Worked example: effective electron mass and density of crystals that contain zinc

The effective electron mass and density of 15 crystals that contain zinc were calculated with LDA. The program was CP2K. The results are in the table. The mean atomic mass is not a calculated result. It follows from the formula.

| crystal | electron mass (mₑ) | density (g/cm³) | mean atomic mass (u) |
|---|---|---|---|
| ZnPbSe2 (Cm) | 0.139 | 6.814 | 107.6 |
| Zn6Te5Se (P3m1) | 0.107 | 5.812 | 92.4 |
| Mg3ZnTe4 (Cm) | 0.141 | 4.268 | 81.1 |
| ZnCd2Br4F2 (I4/mmm) | 0.251 | 4.184 | 72.0 |
| MgZn3Se4 (P3m1) | 0.102 | 4.889 | 67.0 |
| Zn3Cd3SeS5 (Cm) | 0.117 | 4.875 | 64.4 |
| MgZn2CdSe2S2 (Cm) | 0.128 | 4.501 | 61.2 |
| Zn2CdS3 (I-4m2) | 0.141 | 4.591 | 56.6 |
| Mg5ZnSe6 (R3) | 0.158 | 3.628 | 55.1 |
| ZnSnO2 (P2_1/m) | 0.359 | 6.242 | 54.0 |
| Zn2AlAgS3O (Cm) | 0.186 | 4.553 | 47.2 |
| Zn2AlAgSO3 (Cm) | 0.204 | 5.393 | 43.2 |
| Na2ZnSnO4 (P1) | 0.303 | 5.557 | 36.8 |
| CaZn2O3 (P3m1) | 0.227 | 4.620 | 36.5 |
| K2MgZnF6 (Fm-3m) | 0.504 | 3.756 | 28.2 |

K2MgZnF6 has the largest effective electron mass in the table, 0.504 mₑ. The smallest effective electron mass belongs to MgZn3Se4, with 0.102 mₑ. The mean atomic mass and the effective electron mass mostly move in opposite ways. A crystal with a higher mean atomic mass usually has a smaller effective electron mass. The trend has exceptions. One is ZnPbSe2. Its mean atomic mass is 107.6 u, above the 67.0 u of MgZn3Se4. But its effective electron mass, 0.139 mₑ, is larger than the 0.102 mₑ of MgZn3Se4. Take the 6 crystals that contain selenium. Their effective electron mass is 0.125 mₑ on average. The remaining crystals average 0.257 mₑ.